# Calculated change in volume per atom, density of states near the Fermi level and distance to the site's neighbours for point defects in crystals that contain carbon

For 11 point defects in crystals that contain carbon, the change in volume per atom, density of states near the Fermi level and distance to the site's neighbours were calculated with r2SCAN, using VASP 6.6.1. The results are given in the following table.

<table>
<tr><th>crystal</th><th>crystal structure</th><th>defect</th><th>change in volume (%)</th><th>DOS within 0.4 eV of the Fermi level (states/eV per atom)</th><th>mean distance to neighbours (Å)</th></tr>
<tr><td>LaBC</td><td>I4mm</td><td>Ba-doped, cell of 24 atoms</td><td>2.3</td><td>0.37</td><td>3.067</td></tr>
<tr><td>NbAlWC</td><td>P6_3mc</td><td>Pb-doped, cell of 32 atoms</td><td>1.9</td><td>0.47</td><td>2.983</td></tr>
<tr><td>Si3Ge4Sn2C</td><td>Imm2</td><td>25% Bi</td><td>8.3</td><td>0.14</td><td>2.690</td></tr>
<tr><td>Zr6CN5</td><td>P-3m1</td><td>5% S</td><td>1.9</td><td>0.30</td><td>2.486</td></tr>
<tr><td>ZrHf3C2N2</td><td>I4/mmm</td><td>O-doped, cell of 32 atoms</td><td>0.1</td><td>0.21</td><td>2.365</td></tr>
<tr><td>Ti4CN3</td><td>Cmmm</td><td>8.33% F</td><td>1.4</td><td>0.37</td><td>2.303</td></tr>
<tr><td>Hf2Ta3C5</td><td>I4/mmm</td><td>20% O</td><td>0.2</td><td>0.38</td><td>2.300</td></tr>
<tr><td>TiMo3C2N2</td><td>P-3m1</td><td>12.5% O</td><td>-0.2</td><td>0.37</td><td>2.198</td></tr>
<tr><td>TiNbAlC</td><td>P-3m1</td><td>Mo-doped, cell of 32 atoms</td><td>-0.6</td><td>0.35</td><td>2.116</td></tr>
<tr><td>TaSi4C5</td><td>P3m1</td><td>N-doped, cell of 40 atoms</td><td>-0.6</td><td>0.18</td><td>1.975</td></tr>
<tr><td>Mo3Si5C8</td><td>P3m1</td><td>4.17% N</td><td>-0.6</td><td>0.38</td><td>1.939</td></tr>
</table>

The largest distance to the site's neighbours in the table is that of Ba-doped LaBC, at 3.067 Å, and the smallest is that of Mo3Si5C8 with 4.17% N, at 1.939 Å. The data show that a larger distance to the site's neighbours is usually found alongside a larger change in volume per atom. An exception is found in Si3Ge4Sn2C with 25% Bi and Ba-doped LaBC: the change in volume per atom of Si3Ge4Sn2C with 25% Bi is larger (8.3 % against 2.3 %), but its distance to the site's neighbours of 2.690 Å is smaller than the 3.067 Å of Ba-doped LaBC.